Calculations with optB86b-vdW, carried out in VASP 6.6.1, yielded the minimum direct gaps of the 9 crystals of space group P-3m1 shown in the table. Before the present calculations, all structures had been relaxed using PBEsol. Unlike the other columns, the mean atomic mass is derived directly from the formula rather than calculated.

\begin{tabular}{lrr}
\hline
crystal & mean atomic mass (u) & minimum direct gap (eV) \\
\hline
Mg2SiO4 & 20.1 & 4.8 \\
Mg2SnO4 & 33.0 & 2.1 \\
Ce2ZrO6 & 51.9 & 1.8 \\
Ce2HfO6 & 61.6 & 1.7 \\
Sr3As2 & 82.5 & 0.8 \\
Rb4TiPtBr12 & 85.8 & 1.3 \\
Rb4ZrPtBr12 & 88.2 & 1.4 \\
Rb4PtSnBr12 & 89.7 & 1.3 \\
Rb4HfPtBr12 & 93.0 & 1.4 \\
\hline
\end{tabular}

Values of minimum direct gap extend from 0.8 eV, calculated for Sr3As2, up to 4.8 eV, calculated for Mg2SiO4. A larger minimum direct gap is in general accompanied by a lower mean atomic mass. The tendency is not followed by Rb4HfPtBr12 and Sr3As2. Although the minimum direct gap of Rb4HfPtBr12 is larger (1.4 eV against 0.8 eV), its mean atomic mass is higher than that of Sr3As2 (93.0 u against 82.5 u).